### Values of maximum atomic spin moment and gap between filled and empty levels calculated for point defects in crystals that contain sulfur

The table lists the maximum atomic spin moment and gap between filled and empty levels of 7 point defects in crystals that contain sulfur, calculated with PBE+D3 in SIESTA. The calculations rest on structures relaxed earlier with PBE.

\begin{tabular}{lrrrr}
\hline
crystal & crystal structure & defect & max. spin moment of an atom (μB) & gap between filled and empty levels (eV) \\
\hline
ZnGa2S4 & I-4 & Pb-doped, cell of 35 atoms & 0.176 & 0.22 \\
GaS & – & S-on-Ga antisite, sheet, cell of 36 atoms & 0.454 & 0.14 \\
Ga2CdS4 & I-4 & Ga vacancy (site 2 of 2), cell of 34 atoms & 0.593 & 0.11 \\
Ga2SeS & – & Ga vacancy (next to 1 Ga, 2 S and 1 Se), sheet, cell of 35 atoms & 0.238 & 0.10 \\
Cs2Na2TeS & P4mm & Sb-doped, cell of 24 atoms & 0.661 & 0.02 \\
ZnIn2S4 & – & Zn vacancy, sheet, cell of 27 atoms & 0.617 & 0.00 \\
SiGeS4 & I-4 & B-doped, cell of 30 atoms & 0.153 & 0.00 \\
\hline
\end{tabular}

Ranked by gap between filled and empty levels, the crystals show no orderly sequence in maximum atomic spin moment. No crystal in the table exceeds Sb-doped Cs2Na2TeS in maximum atomic spin moment, at 0.661 μB, and none falls below B-doped SiGeS4, at 0.153 μB.